The table below lists electron affinity and minimum direct gap for 6 films that contain oxygen. All values were calculated with PBE+D3(BJ) in VASP. The geometries used here come from earlier relaxations with r2SCAN.

```
crystal         crystal structure    film  electron affinity (eV)  minimum direct gap (eV)
Li2SiO3(110)               Cmc2_1  13.7 Å                   2.337                      4.7
KSrCO3F(11-20)              P-6m2  13.1 Å                   1.804                      3.6
NaHO(010)                  P2_1/m  10.1 Å                   1.508                      2.8
Zn2SiO4(010)                 Pbam  14.0 Å                   3.493                      2.0
SrBiIO2(100)                 Cmcm  11.7 Å                   4.329                      1.7
In2O3(0001)                  R-3c   4.9 Å                   4.315                      1.2
```

Crystals with a larger minimum direct gap tend to have a smaller electron affinity. An exception appears for Li2SiO3(110) and NaHO(010), where Li2SiO3(110) has the larger minimum direct gap (4.7 eV against 2.8 eV) but a larger electron affinity (2.337 eV against 1.508 eV). Among these crystals, Li2SiO3(110) has the largest minimum direct gap (4.7 eV) and In2O3(0001) the smallest (1.2 eV).